We calculate the surface energy, work function and band gap of 11 films that contain aluminium with PBE, running Quantum ESPRESSO, and collect the results in this table.

<table>
<tr><th>crystal</th><th>crystal structure</th><th>film</th><th>surface energy (J/m²)</th><th>work function (eV)</th><th>band gap (eV)</th></tr>
<tr><td>Al4In(110)</td><td>I4/mmm</td><td>8.5 Å</td><td>0.654</td><td>4.130</td><td>0.00</td></tr>
<tr><td>Al3InCu2(110)</td><td>Fmm2</td><td>4.4 Å</td><td>0.880</td><td>4.306</td><td>0.00</td></tr>
<tr><td>Zn2Al5(001)</td><td>C2/m</td><td>8.3 Å</td><td>0.935</td><td>4.174</td><td>0.00</td></tr>
<tr><td>Al2NiAg(11-20)</td><td>R3m</td><td>8.6 Å</td><td>1.080</td><td>4.210</td><td>0.00</td></tr>
<tr><td>Al3Ir(11-20)</td><td>P6_3/mmc</td><td>10.7 Å</td><td>1.201</td><td>4.508</td><td>0.00</td></tr>
<tr><td>Al3Ni(11-20)</td><td>R-3m</td><td>8.6 Å</td><td>1.222</td><td>4.176</td><td>0.00</td></tr>
<tr><td>AlNi(110)</td><td>CsCl type</td><td>18.4 Å</td><td>1.586</td><td>4.750</td><td>0.00</td></tr>
<tr><td>Al2CoNi(100)</td><td>P2_1</td><td>9.2 Å</td><td>1.785</td><td>4.545</td><td>0.00</td></tr>
<tr><td>TaNbAl6(010)</td><td>C2/m</td><td>5.8 Å</td><td>2.009</td><td>4.401</td><td>0.00</td></tr>
<tr><td>AlRu(110)</td><td>CsCl type</td><td>10.6 Å</td><td>2.270</td><td>4.731</td><td>0.00</td></tr>
<tr><td>Al4GaN5(100)</td><td>C2/m</td><td>4.2 Å</td><td>3.738</td><td>4.849</td><td>0.00</td></tr>
</table>

Al4In(110) shows the lowest surface energy (0.654 J/m²), while Al4GaN5(100) shows the highest (3.738 J/m²). As a rule, though not without exceptions, the work function is larger where the surface energy is higher. Compare Al3Ni(11-20) with Al3InCu2(110): Al3Ni(11-20) has a higher surface energy (1.222 J/m² against 0.880 J/m²), and still its work function is smaller (4.176 eV against 4.306 eV).